# Calculated net spin moment per atom, Fermi velocity and degree of spin polarisation near the Fermi level of crystals of two elements

The table lists the net spin moment per atom, Fermi velocity and degree of spin polarisation near the Fermi level of 14 crystals of two elements, calculated with vdW-DF-cx in SIESTA 5.4.2. The crystal structures had been relaxed with PBE before these calculations.

```
crystal,net moment per atom (μB),mean Fermi velocity (×10⁵ m/s),degree of spin polarisation (%)
MnNi3 (Cu3Au type),1.1,2.19,7.78
CoCu (I4_1/amd),0.8,2.85,66.81
FeNi3 (Cu3Au type),1.2,3.25,59.41
FeCu (I4_1/amd),1.2,3.09,57.18
MnPt3 (Cu3Au type),1.0,3.91,21.57
CoCu (WC type),0.8,2.97,68.32
Ni2Pd (P-3m1),0.5,2.41,78.14
NiPd (Pmmn),0.5,2.15,80.28
Fe3Pt (Cu3Au type),2.1,2.94,65.47
CoRh (R-3m),1.1,3.43,25.35
NiPt (WC type),0.5,2.42,75.48
CoRu2 (CdI2 type),0.3,3.77,2.78
FeNi (WC type),1.6,3.35,52.66
CoPd (C2/m),1.1,2.59,79.12
```

Where the degree of spin polarisation near the Fermi level was higher, the Fermi velocity was usually lower. An exception appeared between CoCu (WC type) and MnNi3. The degree of spin polarisation near the Fermi level was 68.32 % for CoCu (WC type) and 7.78 % for MnNi3, but the Fermi velocity was 2.97 ×10⁵ m/s and 2.19 ×10⁵ m/s, so the Fermi velocity of CoCu (WC type) was higher. For the 3 entries that contain palladium, the mean degree of spin polarisation near the Fermi level came to 79.18 %. For the others it came to 45.71 %.